The values in the table are computed ones: the volume per atom and density of 12 crystals with the zinc-blende structure, from PBE runs in VASP. Unlike the other columns, the mean atomic mass needs no calculation. It follows from the formula.

| crystal | volume per atom (Å³) | mean atomic mass (u) | density (g/cm³) |
|---|---|---|---|
| CsI | 83.51 | 129.9 | 2.58 |
| CsBr | 68.72 | 106.4 | 2.57 |
| CsCl | 59.58 | 84.2 | 2.35 |
| BaBr | 54.85 | 108.6 | 3.29 |
| LuSc | 44.31 | 110.0 | 4.12 |
| NaRu | 28.90 | 62.0 | 3.56 |
| BeTe | 22.76 | 68.3 | 4.98 |
| NbP | 21.73 | 61.9 | 4.73 |
| CeC | 20.71 | 76.1 | 6.10 |
| TlB | 20.66 | 107.6 | 8.65 |
| TaSb | 20.58 | 151.4 | 12.21 |
| AgO | 16.05 | 61.9 | 6.41 |

Sorted from the highest density to the lowest density, the list starts with TaSb at 12.21 g/cm³ and ends with CsCl at 2.35 g/cm³. The density and the volume per atom broadly run against each other here. Where the density is higher, the volume per atom is mostly smaller. Compare CsI with CsCl. Although CsI has a higher density (2.58 g/cm³ versus 2.35 g/cm³), its volume per atom is larger (83.51 Å³ versus 59.58 Å³). The atoms of CsI are heavier on average than those of CsCl (129.9 u against 84.2 u). That is enough to make CsI denser, even though each atom takes up more room. If we split the table into the 3 crystals that contain caesium and the rest, the mean density comes out at 2.50 g/cm³ and 6.01 g/cm³ respectively.